**Computed net spin moment per atom and work function for a set of films that contain nickel**

For 19 films that contain nickel, the net spin moment per atom and work function were calculated with LDA using SIESTA. The results are given in the table below. All crystal structures had been relaxed with PBEsol before these calculations.

```
crystal          crystal structure                    film  net moment per atom (μB)  work function (eV)
MnFeNiPd(110)                 Pmm2                   6.4 Å                       1.9               4.862
Fe2CoNi(110)                  Pmmm                   6.1 Å                       1.9               4.978
FeNi(10-10)                   R-3m                   3.6 Å                       1.8               4.669
Fe3Ni2Pt(100)                 Cmmm                   7.2 Å                       1.7               4.787
MnFe2Ni3(001)                 P2/m                  12.2 Å                       1.5               4.945
Co5Ni(001)                    P2/m                  18.0 Å                       1.4               5.174
MnNi3(111)              Cu3Au type                   4.0 Å                       1.3               4.849
MnNiSb(110)           half-Heusler                   6.2 Å                       1.3               4.430
CoNi(11-20)                   R-3m                   3.7 Å                       1.3               4.577
FeNi3(311)              Cu3Au type                   5.3 Å                       1.2               4.515
CoNi3(0001)               P6_3/mmc                   4.0 Å                       0.9               5.309
CoNi2Pt3(110)               P4/mmm                   5.7 Å                       0.7               5.469
NiPd(10-10)                   R-3m                   3.8 Å                       0.6               5.035
NiPt(11-20)                   R-3m                   9.4 Å                       0.5               4.888
TiNiO3(0001)                   R-3                  13.6 Å                       0.4               7.015
LiNiO2(100)                   C2/m                   7.1 Å                       0.2               6.657
NiCu3Ru(110)                  I4mm                   7.1 Å                       0.2               4.959
SrNiO2(001)                   Cmcm                   5.6 Å                       0.2               3.189
Ni4Ag3Au11(110)                  –  8 Å, Ni at the surface                       0.1               4.851
```

The work function and the net spin moment per atom did not show any consistent trend with respect to each other in this set. A mean net spin moment per atom of 1.7 μB was found for the 6 crystals that contain iron, against 0.7 μB for the others.